Here we look at 10 crystals of three elements. Their minimum direct gaps were calculated with r2SCAN, using the unnamed plane-wave code, and are collected in the table. The atomic positions and cell shapes come from an earlier relaxation with LDA. Unlike the other columns, the mean atomic mass comes straight from the formula and not from the calculations.

| crystal | structure | minimum direct gap (eV) | mean atomic mass (u) |
|---|---|---|---|
| Zr3HfSe8 | P-4m2 | 0.7 | 90.33 |
| CaCo2O4 | Cmcm | 0.9 | 31.71 |
| ZnCdTe2 | R3m | 1.4 | 108.25 |
| Zr2SN2 | P6_3/mmc | 2.0 | 48.50 |
| Hf5GeN8 | I-4 | 2.0 | 76.94 |
| Si3Ge3N8 | Imm2 | 2.8 | 29.59 |
| HfTiO4 | P-4m2 | 2.9 | 48.39 |
| Si5GeN8 | I-4 | 4.6 | 23.22 |
| Zr3HfO8 | P-4m2 | 4.8 | 48.35 |
| MgSiO3 | R-3 | 7.5 | 20.08 |

Crystals with a higher mean atomic mass mostly have a smaller minimum direct gap. Not every pair follows this. Although Zr2SN2 has a higher mean atomic mass than CaCo2O4 (48.50 u against 31.71 u), its minimum direct gap is larger (2.0 eV against 0.9 eV).

Averaged over the 3 crystals that contain silicon, the minimum direct gap is 5.0 eV, against 2.1 eV for the remaining crystals. With mean atomic masses of 48.50 u and 48.35 u, Zr2SN2 and Zr3HfO8 are close in mean atomic mass, but their minimum direct gaps (2.0 eV and 4.8 eV) are not. Of the crystals in the table, MgSiO3 has the largest minimum direct gap, 7.5 eV, and Zr3HfSe8 the smallest, 0.7 eV.